In this example, the unnamed code and PBEsol were used to calculate the densities for 17 crystals that contain cadmium, and the results are collected in the table below. The column with the mean atomic mass is worked out from the formula and is not an output of the calculations.

<table>
<tr><th>crystal</th><th>density (g/cm³)</th><th>mean atomic mass (u)</th></tr>
<tr><td>MnCdO3 (cubic perovskite)</td><td>6.96</td><td>43.1</td></tr>
<tr><td>SrCdSiS4 (Ama2)</td><td>3.62</td><td>50.9</td></tr>
<tr><td>Cd2SnO4 (Pbam)</td><td>7.65</td><td>58.2</td></tr>
<tr><td>CdCl2 (R-3m)</td><td>3.87</td><td>61.1</td></tr>
<tr><td>CdS (rock salt)</td><td>6.10</td><td>72.2</td></tr>
<tr><td>CdIn2Se4 (P-42m)</td><td>5.53</td><td>94.0</td></tr>
<tr><td>CdPbS2 (P4/mmm)</td><td>7.00</td><td>95.9</td></tr>
<tr><td>Cd3Ge2 (P-6m2)</td><td>7.16</td><td>96.5</td></tr>
<tr><td>Cd3As2 (Pn-3m)</td><td>6.37</td><td>97.4</td></tr>
<tr><td>Zn7CdTe8 (F-43m)</td><td>5.76</td><td>99.4</td></tr>
<tr><td>Zr3Cd2 (P4/mmm)</td><td>5.36</td><td>99.7</td></tr>
<tr><td>NaCdI3 (cubic perovskite)</td><td>4.31</td><td>103.2</td></tr>
<tr><td>MgCd3Te4 (Amm2)</td><td>5.33</td><td>109.0</td></tr>
<tr><td>CdTe (wurtzite)</td><td>5.83</td><td>120.0</td></tr>
<tr><td>CdTe (NiAs type)</td><td>7.30</td><td>120.0</td></tr>
<tr><td>CdIn2Te4 (I-4)</td><td>5.87</td><td>121.8</td></tr>
<tr><td>TlCdI3 (cubic perovskite)</td><td>5.96</td><td>139.5</td></tr>
</table>

Among these crystals, Cd2SnO4 has the highest density (7.65 g/cm³). The lowest value, 3.62 g/cm³, is found for SrCdSiS4. Next, look at mean atomic mass against density. Here the values do not follow any clear pattern.